### Computed volume per atom, density and formation energy for a set of crystals of space group P31m that contain arsenic

What follows is a table of volume per atom, density and formation energy for 8 crystals of space group P31m that contain arsenic, computed with UPET 0.3.1 at the PET-OMAD-S level. The column with the mean atomic mass is taken from the formula of each crystal rather than from the calculations.

| crystal | volume per atom (Å³) | density (g/cm³) | formation energy (eV/atom) | mean atomic mass (u) |
|---|---|---|---|---|
| Al3GaIn5Sb3As6 | 27.75 | 5.1 | -0.179 | 86 |
| B6AsP2N3 | 8.99 | 3.8 | -0.217 | 20 |
| Al5InAs6 | 23.67 | 4.1 | -0.387 | 58 |
| Al5GaAs6 | 22.88 | 4.0 | -0.406 | 55 |
| Al3Ga3As5N | 20.10 | 4.7 | -0.432 | 57 |
| Al6As5N | 20.13 | 3.8 | -0.517 | 46 |
| Al6AsP2N3 | 15.29 | 3.1 | -0.643 | 28 |
| Ca6As3Br2Cl | 30.09 | 3.0 | -1.606 | 55 |

The volume per atom is largest for Ca6As3Br2Cl, with 30.09 Å³, and smallest for B6AsP2N3, with 8.99 Å³. A larger volume per atom mostly goes together with a higher mean atomic mass in this set, with some exceptions. Set against Al5InAs6, Ca6As3Br2Cl breaks the pattern: with 30.09 Å³ its volume per atom is larger than the 23.67 Å³ of Al5InAs6, but with 55 u its mean atomic mass is lower than the 58 u of Al5InAs6. For the 4 crystals that contain nitrogen, the mean volume per atom comes to 16.13 Å³, against 26.10 Å³ for the other entries.